## The elastic constant C12 and density of crystals that contain germanium

For 14 crystals that contain germanium, the elastic constant C12 and density were calculated with MACE-MPA-0 using MACE, and the results are collected in the table below.

| crystal | structure | C12 (GPa) | density (g/cm³) |
|---|---|---|---|
| Ge2SnC | R3m | 80 | 5.868 |
| Ge7C | P3m1 | 46 | 5.226 |
| Ni4PtGe | P-6m2 | 213 | 11.176 |
| HfCo6Si2Ge4 | P-6m2 | 111 | 8.702 |
| Ru4GeSn | P-6m2 | 277 | 10.955 |
| Zn2GeO4 | I-42d | 99 | 5.016 |
| HfNiGe5 | P4/mmm | 96 | 7.907 |
| Ge2TeSe | R3m | 23 | 5.654 |
| Hf2Ge3SnO9 | P3m1 | 110 | 6.432 |
| SiGe7Sn2 | R3m | 45 | 5.086 |
| Si3Ge2Sn2C3 | P3m1 | 81 | 4.872 |
| GaCo2Pt2Ge | P-6m2 | 268 | 12.930 |
| PtGe4 | P4/nbm | 60 | 8.663 |
| Si4Ge5Pb | R3m | 45 | 4.818 |

Among these crystals, the elastic constant C12 is highest for Ru4GeSn (277 GPa) and lowest for Ge2TeSe (23 GPa). The elastic constant C12 and the density tend to increase together: crystals with a higher elastic constant C12 mostly show a higher density.

Zn2GeO4 departs from this tendency: its elastic constant C12 is higher than that of PtGe4 (99 GPa against 60 GPa), yet its density is lower (5.016 g/cm³ against 8.663 g/cm³). The mean elastic constant C12 is 180 GPa for the 3 crystals that contain platinum and 92 GPa for those that do not.